The table below lists the surface energy and density of states at the Fermi level of 10 films with (010) faces, all calculated with PBEsol in the unnamed code.

```json
[
  {"crystal": "CoRh(010)", "crystal structure": "Amm2", "film": "5.5 Å", "surface energy (J/m²)": 2.8, "DOS at the Fermi level (states/eV per atom)": 1.66},
  {"crystal": "NiPtSiGe(010)", "crystal structure": "Pmn2_1", "film": "10.8 Å", "surface energy (J/m²)": 1.7, "DOS at the Fermi level (states/eV per atom)": 0.34},
  {"crystal": "HfTiGe2(010)", "crystal structure": "P2_1/m", "film": "11.4 Å", "surface energy (J/m²)": 1.7, "DOS at the Fermi level (states/eV per atom)": 0.53},
  {"crystal": "HgSnPb2(010)", "crystal structure": "Cm", "film": "5.1 Å", "surface energy (J/m²)": 0.4, "DOS at the Fermi level (states/eV per atom)": 0.44},
  {"crystal": "AlBP2(010)", "crystal structure": "Cm", "film": "8.3 Å", "surface energy (J/m²)": 0.9, "DOS at the Fermi level (states/eV per atom)": 0.36},
  {"crystal": "ZrTa(010)", "crystal structure": "Cmmm", "film": "11.9 Å", "surface energy (J/m²)": 1.8, "DOS at the Fermi level (states/eV per atom)": 1.54},
  {"crystal": "Ni2SiGe(010)", "crystal structure": "Pmc2_1", "film": "16.9 Å", "surface energy (J/m²)": 2.3, "DOS at the Fermi level (states/eV per atom)": 0.46},
  {"crystal": "VCoCu(010)", "crystal structure": "Imm2", "film": "14.0 Å", "surface energy (J/m²)": 3.1, "DOS at the Fermi level (states/eV per atom)": 1.01},
  {"crystal": "Nb2VWO8(010)", "crystal structure": "Cmm2", "film": "3.4 Å", "surface energy (J/m²)": 1.1, "DOS at the Fermi level (states/eV per atom)": 0.40},
  {"crystal": "TiTaSi2(010)", "crystal structure": "Pmc2_1", "film": "10.0 Å", "surface energy (J/m²)": 2.7, "DOS at the Fermi level (states/eV per atom)": 0.51}
]
```

Of all the crystals in the table, CoRh(010) has the highest density of states at the Fermi level, 1.66 states/eV per atom, and NiPtSiGe(010) the lowest, 0.34 states/eV per atom. The surface energy and the density of states at the Fermi level tend to rise together: where the surface energy is higher, the density of states at the Fermi level is usually higher too. A case that runs against it is NiPtSiGe(010), whose surface energy of 1.7 J/m² exceeds the 0.4 J/m² of HgSnPb2(010), while its density of states at the Fermi level of 0.34 states/eV per atom is lower than the value for HgSnPb2(010), 0.44 states/eV per atom.